The table below lists band gap and mean nearest-neighbour distance for 16 films with (110) faces that contain phosphorus, calculated with PBE in GPAW 26.7.0.

| crystal | crystal structure | film | band gap (eV) | mean nearest-neighbour distance (Å) |
|---|---|---|---|---|
| B2SbP(110) | – | 8 Å, P at the surface | 0.15 | 2.05 |
| Zr3P2S(110) | – | 8 Å, P at the surface | 0.00 | 2.51 |
| Tl2AsP(110) | – | 9 Å, P at the surface | 0.36 | 2.66 |
| BP(110) | zinc blende | 7.9 Å | 0.55 | 1.93 |
| LaB5P(110) | P4mm | 11.9 Å | 0.00 | 1.89 |
| Ga2AsP(110) | – | 8 Å, P at the surface | 1.08 | 2.41 |
| Sr3Ca6BiAs2P3(110) | – | 9 Å, As at the surface | 0.19 | 2.89 |
| InP(110) | zinc blende | 16.9 Å | 0.90 | 2.56 |
| SrCa2BiP(110) | – | 9 Å, Bi at the surface | 0.20 | 2.93 |
| Sr3Ca6BiSb2P3(110) | – | 9 Å, Sb at the surface | 0.34 | 2.92 |
| Al5As3P2(110) | – | 10 Å, P at the surface | 0.83 | 2.41 |
| NbP(110) | I4_1md | 5.9 Å | 0.00 | 2.47 |
| Al3As2P(110) | – | 12 Å, P at the surface | 0.95 | 2.41 |
| YPbPSe(110) | P4/mmm | 8.9 Å | 0.15 | 2.85 |
| YPbPS(110) | P4/mmm | 11.6 Å | 0.00 | 2.81 |
| Al3PN2(110) | Cmc2_1 | 10.1 Å | 2.20 | 1.96 |

Sorting by mean nearest-neighbour distance does not bring the band gaps into any recognisable order. The 3 crystals that contain aluminium have a mean band gap of 1.33 eV, the others one of 0.30 eV.